**Results for point defects in crystals that contain silver, maximum shift of a host atom, outward shift of the neighbours and defect formation energy**

The table lists maximum shift of a host atom, outward shift of the neighbours and defect formation energy for 20 point defects in crystals that contain silver, all calculated with PET-OMAD-S in UPET.

```
crystal,crystal structure,defect,max. shift of a host atom (Å),mean outward shift of neighbours (Å),defect formation energy (eV)
Ti2Ag,I4/mmm,"Ti vacancy, cell of 26 atoms",0.07,0.0,2.314
Cu3AgAs4S4,Pm,"S vacancy (site 2 of 4), cell of 23 atoms",0.87,0.0,1.956
AgBiSe2,R-3m,"Ag-on-Bi antisite, cell of 28 atoms",0.11,-0.1,1.185
MgAg,P3m1,"Mg vacancy (site 6 of 6), cell of 47 atoms",0.07,0.0,1.095
Cu3Ag,Cu3Au type,"Cu vacancy, cell of 31 atoms",0.12,0.0,1.043
ZrAg,P4/nmm,"Ag vacancy, cell of 31 atoms",0.06,0.0,1.003
AgAu7,Fm-3m,"Au vacancy (next to 12 Au), cell of 31 atoms",0.06,-0.1,0.584
Al5Cu4Ag,Cm,"Ag-on-Cu antisite (next to 2 Ag, 7 Al and 3 Cu), cell of 30 atoms",0.09,0.0,0.468
MgAgSb,P4/nmm,"Ag vacancy, cell of 23 atoms",0.13,0.0,0.345
AlAg,Pm,"Al-on-Ag antisite (site 3 of 4), cell of 32 atoms",0.10,0.0,0.297
Cu2Ag10Sn3Sb,Pm,"Sb-on-Sn antisite (site 3 of 3), cell of 32 atoms",0.04,0.0,0.277
Al3Ag,P-1,"Al-on-Ag antisite, cell of 32 atoms",0.04,0.0,0.262
MgCdAg2,Heusler,"Cd-on-Ag antisite, cell of 32 atoms",0.07,0.0,0.180
Li2Ag4GeSn,R-3m,"Ag-on-Ge antisite, cell of 32 atoms",0.08,0.1,0.158
CdAg,CsCl type,"Ag-on-Cd antisite, cell of 32 atoms",0.02,0.0,0.043
LaAg2,cubic Laves,"Ag-on-La antisite, cell of 24 atoms",0.15,0.0,0.031
InAgAu3,P3m1,"In-on-Au antisite (next to 3 Ag, 6 Au and 2 In), cell of 30 atoms",0.56,0.1,-0.068
Li6ZnAg,R-3m,"Ag-on-Zn antisite, cell of 32 atoms",0.01,0.0,-0.174
Li2InAg,F-43m,"In-on-Ag antisite, cell of 32 atoms",0.08,0.1,-0.221
Li2In2Ag,R3m,"Li-on-In antisite (next to 4 Ag, 3 In and 7 Li), cell of 35 atoms",0.38,-0.1,-0.252
```

The S vacancy in Cu3AgAs4S4 has the largest maximum shift of a host atom of the set, 0.87 Å, while the smallest maximum shift of a host atom is that of the Ag-on-Zn antisite in Li6ZnAg, 0.01 Å. No clear relation between maximum shift of a host atom and defect formation energy shows up in this table. Neutral defects throughout, and the energies assume atoms are exchanged with the pure elements.